Properties of scandium-doped crystals: change in volume per atom, substitution energy and distance to the site's neighbours

For each of 10 scandium-doped crystals, the table records the change in volume per atom, substitution energy and distance to the site's neighbours as calculated with PET-OMat-S in UPET 0.3.1.

```
crystal     crystal structure                      defect  change in volume (%)  substitution energy (eV)  mean distance to neighbours (Å)
ZrV2              cubic Laves  Sc-doped, cell of 24 atoms                  0.19                     0.669                            3.092
ZrMo2             cubic Laves  Sc-doped, cell of 24 atoms                 -0.15                     0.375                            3.186
HfTi3Si4                   Pm  Sc-doped, cell of 32 atoms                  0.19                     0.082                            2.704
Ta5Si3               P6_3/mcm  Sc-doped, cell of 32 atoms                  0.44                     0.054                            2.661
TiTaNb2C4                P2/m  Sc-doped, cell of 32 atoms                  0.41                    -0.283                            2.260
Zr2AlRh4Pb               R-3m  Sc-doped, cell of 32 atoms                 -0.48                    -0.322                            2.760
LiTaO3                    R3c  Sc-doped, cell of 40 atoms                  1.93                    -0.472                            2.149
HfN                 rock salt  Sc-doped, cell of 54 atoms                 -0.07                    -0.780                            2.272
K2NaAlF6                Fm-3m  Sc-doped, cell of 40 atoms                  3.72                    -1.074                            2.012
Ba2TiSnO6               Fm-3m  Sc-doped, cell of 40 atoms                  0.10                    -3.644                            2.139
```

Crystals with a higher substitution energy tend to have a larger distance to the site's neighbours as well, although the relation is not strict. The tendency does not hold for Sc-doped Ta5Si3 and Sc-doped Zr2AlRh4Pb. With a substitution energy of 0.054 eV, Sc-doped Ta5Si3 exceeds Sc-doped Zr2AlRh4Pb (-0.322 eV), while its distance to the site's neighbours of 2.661 Å is smaller than the 2.760 Å of Sc-doped Zr2AlRh4Pb.

Splitting the table gives a mean substitution energy of 0.241 eV for the 3 crystals that contain zirconium and of -0.874 eV for all others. No crystal in the table exceeds the substitution energy of Sc-doped ZrV2, which is 0.669 eV, and none falls below that of Sc-doped Ba2TiSnO6, which is -3.644 eV. Defect energies are given for neutral defects, with atoms exchanged with the pure elements.